This table collects volume per atom, formation energy and minimum optical phonon frequency for 9 crystals of three elements, each calculated with r2SCAN+D3(BJ) in the unnamed code.

| crystal | structure | volume per atom (Å³) | formation energy (eV/atom) | min. optical phonon at Γ (cm⁻¹) |
|---|---|---|---|---|
| LiCuS | half-Heusler | 13.7 | -0.899 | 168.03 |
| H2C7S6 | P-1 | 15.2 | 0.229 | 47.40 |
| ZrNb3S8 | P-3m1 | 20.0 | -1.379 | 103.95 |
| SiGeS4 | I4_1/a | 21.5 | -0.620 | 42.16 |
| Zr3SeS5 | R3 | 23.3 | -1.831 | 65.59 |
| Pt3Te5Se | R3 | 24.2 | -0.422 | 86.01 |
| HfSiSe4 | I4_1/amd | 24.2 | -0.851 | -41.81 |
| Hg3SeS2 | Imm2 | 26.7 | -0.256 | 16.99 |
| Bi2Sb2S3 | R-3m | 27.6 | -0.339 | 27.49 |

Crystals with a higher minimum optical phonon frequency mostly have a smaller volume per atom. Pt3Te5Se and SiGeS4 go against this: Pt3Te5Se has the higher minimum optical phonon frequency of the two (86.01 cm⁻¹ against 42.16 cm⁻¹), yet its volume per atom is larger, 24.2 Å³ against 21.5 Å³. Bi2Sb2S3 and HfSiSe4 are another exception. Bi2Sb2S3 has the higher minimum optical phonon frequency (27.49 cm⁻¹ against -41.81 cm⁻¹), yet its volume per atom is larger, at 27.6 Å³ compared with 24.2 Å³.

A negative phonon frequency in this table marks an imaginary mode, and such a mode shows that the structure is not stable in this form.